Young's modulus and transverse speed of sound across crystals that contain oxygen, calculated values

I ran SevenNet-0 calculations in SevenNet 0.13.0 for 18 crystals that contain oxygen and collected their Young's modulus and transverse speed of sound in the table below.

\begin{tabular}{lrr}
\hline
crystal & Young's modulus (GPa) & transverse speed of sound (km/s) \\
\hline
Na2Sn2O3 (R-3m) & 39.23 & 1.91 \\
ZnCdO2 (R3m) & 71.16 & 2.07 \\
Sr2Pt3O8 (R-3m) & 102.56 & 2.21 \\
Sr3InO (Pm-3m) & 59.84 & 2.24 \\
Hf2CO (P-3m1) & 186.91 & 2.32 \\
Ti2GeO6 (C2) & 37.74 & 2.50 \\
Ba2LiRuO6 (Fm-3m) & 102.63 & 2.59 \\
CaLa2Cu2O6 (I4/mmm) & 114.35 & 2.60 \\
Mg2Sb2O7 (C2/m) & 87.45 & 2.78 \\
InFeO3 (R32) & 154.22 & 3.07 \\
Hf2TiSnO8 (P2) & 192.57 & 3.11 \\
Lu2AlGaO6 (C2/m) & 212.86 & 3.21 \\
Lu2ScAlO6 (R3) & 201.23 & 3.26 \\
NbGaO4 (P2/c) & 170.99 & 3.35 \\
WTeO6 (R32) & 174.27 & 3.49 \\
Sc2TaNbO8 (Immm) & 205.35 & 3.76 \\
Li7TiO6 (R3) & 96.30 & 3.91 \\
Si2N2O (Cmc2\_1) & 220.68 & 5.72 \\
\hline
\end{tabular}

Sorting the table by transverse speed of sound puts most crystals in a similar order by Young's modulus, so a higher transverse speed of sound usually means a higher Young's modulus. An example against the trend: Li7TiO6 has a higher transverse speed of sound than Hf2CO, 3.91 km/s compared with 2.32 km/s, and still a lower Young's modulus, 96.30 GPa compared with 186.91 GPa. I find the highest transverse speed of sound for Si2N2O, 5.72 km/s, and the lowest transverse speed of sound for Na2Sn2O3, 1.91 km/s.